Young's modulus, entropy at 298 K, Drude plasma energy and elastic constant C33 of crystals of space group I4/mmm: calculated values

The table lists the Young's modulus, entropy at 298 K, Drude plasma energy and elastic constant C33 of 11 crystals of space group I4/mmm, calculated with PBEsol in VASP 6.6.1.

| crystal | Young's modulus (GPa) | entropy at 298 K (J/(K·mol of atoms)) | Drude plasma energy (eV) | C33 (GPa) |
|---|---|---|---|---|
| HfTa2C3 | 543 | 21.0 | 6.785 | 710.56 |
| CaCo2Ge2 | 167 | 29.1 | 3.763 | 163.19 |
| CaFe2As2 | 165 | 28.4 | 3.188 | 127.20 |
| Hf2Cu | 158 | 41.1 | 3.745 | 175.95 |
| YPd2Si2 | 155 | 30.6 | 5.419 | 235.73 |
| CaNi2Si2 | 150 | 26.2 | 5.429 | 183.03 |
| HfAu2 | 110 | 43.9 | 2.956 | 312.98 |
| Ti2Cd | 100 | 32.3 | 3.403 | 144.12 |
| Al | 85 | 26.9 | 12.394 | 111.87 |
| TlCu2S2 | 56 | 40.6 | 3.104 | 68.33 |
| KCu2Se2 | 42 | 41.1 | 2.724 | 42.43 |

Of the crystals listed, HfTa2C3 had the highest elastic constant C33 (710.56 GPa) and KCu2Se2 the lowest (42.43 GPa). Crystals with a higher elastic constant C33 mostly showed a higher Young's modulus as well.

Against this tendency, the elastic constant C33 of HfAu2 (312.98 GPa) exceeded that of CaCo2Ge2 (163.19 GPa), while the Young's modulus of HfAu2, at 110 GPa, was lower than that of CaCo2Ge2, at 167 GPa. A second deviation was observed for CaNi2Si2, whose elastic constant C33 of 183.03 GPa exceeded the 127.20 GPa of CaFe2As2, and whose Young's modulus of 150 GPa was nonetheless lower than that of CaFe2As2 (165 GPa). Grouping the crystals showed a mean elastic constant C33 of 399.83 GPa for the 3 that contain hafnium, against 134.49 GPa for all others.